**Worked example: volume per atom, formation energy and net spin moment per atom of crystals of space group Cmcm that contain copper**

Consider the 6 crystals of space group Cmcm that contain copper in the table below, whose volume per atom, formation energy and net spin moment per atom have been obtained from PBEsol calculations run in VASP 6.6.1.

```
crystal,volume per atom (Å³),formation energy (eV/atom),net moment per atom (μB)
MnCu2Sn,14.197,0.06,0.8
TiCu2,12.869,-0.11,0.3
TaCoCu,12.722,-0.03,0.2
CuSeO4,11.933,-0.61,0.2
CuSO4,10.953,-1.14,0.2
Co6Cu,10.923,0.26,1.4
```

- Of all the crystals in the table, MnCu2Sn has the largest volume per atom, 14.197 Å³, and Co6Cu the smallest, 10.923 Å³.
- No clear connection between the volume per atom and the formation energy can be read from these values.
- Compare CuSO4 and Co6Cu. Their volume per atom is almost equal (10.953 Å³ and 10.923 Å³), while the formation energy is −1.14 eV/atom for the first and 0.26 eV/atom for the second.